### Calculated density of states near the Fermi level and work function of films that contain aluminium

The table that follows gathers 7 films that contain aluminium together with their density of states near the Fermi level and work function. The values are not measured but calculated, with BEEF-vdW as implemented in VASP 6.6.1. I did not relax the structures with the method used for the properties but beforehand, with r2SCAN.

| crystal | crystal structure | film | DOS within 0.2 eV of the Fermi level (states/eV per atom) | work function (eV) |
|---|---|---|---|---|
| LaAlSi2(11-20) | P-3m1 | 8.3 Å | 0.41 | 3.723 |
| Zr3AlIn2(110) | P4/mmm | 8.7 Å | 1.04 | 4.006 |
| Ti5AlSb2(101) | I4/mcm | 9.2 Å | 1.26 | 4.035 |
| Ta2AlC(10-10) | P6_3/mmc | 13.3 Å | 0.47 | 4.414 |
| Al2Pt(311) | antifluorite | 14.2 Å | 0.44 | 4.577 |
| Al5Co2NiIr2(110) | P2/m | 7.9 Å | 0.60 | 4.625 |
| AlWO4(010) | P2_1/c | 9.0 Å | 0.43 | 4.993 |

I have looked for a pattern linking density of states near the Fermi level and work function in these data and found none that is clear.